# Point defects in crystals that contain gallium: outward shift of the neighbours, defect formation energy and maximum shift of a host atom

The following values of the outward shift of the neighbours, defect formation energy and maximum shift of a host atom refer to 12 point defects in crystals that contain gallium and were obtained from PET-OMAD-S calculations performed with UPET 0.3.1.

| crystal | crystal structure | defect | mean outward shift of neighbours (Å) | defect formation energy (eV) | max. shift of a host atom (Å) |
|---|---|---|---|---|---|
| GaInTeSe | – | Se vacancy, sheet, cell of 35 atoms | -0.289 | 3.0 | 0.302 |
| Al2Ga2AsP3 | Pm | As vacancy (next to 4 Ga), cell of 31 atoms | -0.161 | 2.8 | 0.428 |
| Ga5SbAs4 | Cm | As vacancy (site 4 of 4), cell of 29 atoms | -0.238 | 2.8 | 0.868 |
| Ga3Sb2As | Imm2 | As vacancy, cell of 29 atoms | -0.229 | 2.7 | 0.553 |
| Ga4SnSe7 | Pc | Se vacancy (site 6 of 7), cell of 23 atoms | -0.407 | 2.1 | 0.498 |
| TiZnGa2 | P4/mmm | Ti vacancy, cell of 31 atoms | -0.070 | 1.7 | 0.086 |
| AlGa7Au4 | Amm2 | Au vacancy (next to 2 Al and 6 Ga), cell of 23 atoms | -0.203 | 1.6 | 0.314 |
| YTi2Ga4 | I4/mmm | Ti-on-Ga antisite, cell of 28 atoms | -0.012 | 1.1 | 0.111 |
| AlGa6P4N3 | R3m | N-on-P antisite (site 2 of 4), cell of 56 atoms | -0.272 | -0.3 | 0.370 |
| Ga3In5Ir4 | P-43m | Ga-on-In antisite (site 3 of 3), cell of 48 atoms | -0.143 | -0.6 | 0.143 |
| Al6GaSb2As5 | R3m | As-on-Sb antisite (next to 4 Al), cell of 42 atoms | -0.147 | -0.8 | 0.151 |
| AlGa2N3 | Cmc2_1 | Al-on-Ga antisite (site 2 of 2), cell of 24 atoms | -0.042 | -1.7 | 0.048 |

With -0.012 Å, the Ti-on-Ga antisite in YTi2Ga4 shows the largest outward shift of the neighbours of the set, while the Se vacancy in Ga4SnSe7, with -0.407 Å, shows the smallest. For most pairs of crystals in the table, the one with the larger outward shift of the neighbours has the smaller maximum shift of a host atom. The tendency does not hold for the As vacancy in Al2Ga2AsP3 and the Se vacancy in GaInTeSe. With an outward shift of the neighbours of -0.161 Å, the As vacancy in Al2Ga2AsP3 exceeds the Se vacancy in GaInTeSe (-0.289 Å) in this respect, but its maximum shift of a host atom of 0.428 Å is larger than that of the Se vacancy in GaInTeSe, which is 0.302 Å.

The energies listed apply to neutral defects, where atoms are exchanged with the pure elements.